Calculated surface energy and mean nearest-neighbour distance for films that contain lithium

The table lists surface energy and mean nearest-neighbour distance for 11 films that contain lithium. I calculated every value with PET-OMat-S, running UPET 0.3.1.

| crystal | crystal structure | film | surface energy (J/m²) | mean nearest-neighbour distance (Å) |
|---|---|---|---|---|
| LiC6(10-10) | P6/mmm | 7.5 Å | 3.791 | 1.4958 |
| LiAlO2(001) | P4_12_12 | 4.7 Å | 1.571 | 1.7403 |
| LiFeF4(100) | Cmmm | 9.7 Å | 1.568 | 1.8945 |
| LiMoC2(11-20) | R-3m | 4.6 Å | 1.458 | 2.0428 |
| LiZnPS4(100) | I-4 | 5.7 Å | 0.224 | 2.1233 |
| LiAlS2(11-20) | P3m1 | 5.6 Å | 0.310 | 2.2784 |
| LiBeAs(100) | P4/nmm | 9.4 Å | 0.608 | 2.3722 |
| Li4SeS(11-20) | R-3m | 6.2 Å | 0.459 | 2.4305 |
| Li2AgP(0001) | P6_3/mmc | 19.0 Å | 0.442 | 2.5149 |
| LiBr(001) | rock salt | 10.8 Å | 0.087 | 2.6428 |
| Li6ZnAg(10-10) | R-3m | 5.2 Å | 0.528 | 2.6658 |

The largest mean nearest-neighbour distance belongs to Li6ZnAg(10-10) (2.6658 Å), while LiC6(10-10) has the smallest (1.4958 Å). Broadly speaking, a crystal with a higher surface energy has a smaller mean nearest-neighbour distance, but the pattern is not strict. Against this, Li6ZnAg(10-10) has a higher surface energy than LiZnPS4(100) (0.528 J/m² against 0.224 J/m²), while its mean nearest-neighbour distance is larger: 2.6658 Å against 2.1233 Å.